### Formation energy, band gap and mean nearest-neighbour distance of crystals that contain phosphorus

10 crystals that contain phosphorus. Columns: formation energy, band gap and mean nearest-neighbour distance. Values calculated with TPSS, run in VASP.

```
crystal    structure  formation energy (eV/atom)  band gap (eV)  mean nearest-neighbour distance (Å)
BaGaCuP2       I-4m2                       -0.61           0.00                                2.629
In4As3P           Pm                       -0.20           0.00                                2.625
MgSnAsP   I2_12_12_1                       -0.36           1.00                                2.573
TaNbP2        P4/mmm                       -0.51           0.00                                2.526
AlSbAsP         P3m1                       -0.11           0.21                                2.504
SrZnPF        P4/nmm                       -1.92           1.01                                2.485
FeNiP          P-62m                       -0.48           0.00                                2.222
InBAsP          Pmm2                        0.17           0.00                                2.193
InPS4            I-4                       -0.37           2.55                                2.135
Al2PN            R3m                       -0.71           0.00                                2.033
```

The table gives no clear link between mean nearest-neighbour distance and band gap. Range of mean nearest-neighbour distance: from 2.033 Å for Al2PN to 2.629 Å for BaGaCuP2.

Whether every crystal listed here can be synthesized is not settled by calculations of this kind, and some are known only on paper.